# Table of surface energy and mean nearest-neighbour distance for films with (11-20) faces

For 8 films with (11-20) faces I computed the surface energy and mean nearest-neighbour distance with PET-MAD-S 1.6+D3(BJ). The calculations were carried out in UPET 0.3.1, and the table summarizes the results.

| crystal | crystal structure | film | surface energy (J/m²) | mean nearest-neighbour distance (Å) |
|---|---|---|---|---|
| RbLaF4(11-20) | R-3m | 4.2 Å | 0.517 | 2.369 |
| Al4SbAs3(11-20) | R3m | 4.1 Å | 0.725 | 2.422 |
| Al2Ga2InAs5(11-20) | R3m | 8.2 Å | 0.824 | 2.447 |
| Zn4CdSe5(11-20) | R3m | 4.0 Å | 0.462 | 2.390 |
| BaCaF4(11-20) | R-3m | 8.3 Å | 0.540 | 2.347 |
| SrBi2O6(11-20) | P-31m | 8.4 Å | 1.238 | 2.107 |
| AlIn2Sb2As(11-20) | P3m1 | 4.5 Å | 0.560 | 2.611 |
| AlInAs2(11-20) | R3m | 4.2 Å | 0.670 | 2.448 |

I see no systematic connection between the surface energy and the mean nearest-neighbour distance in these data.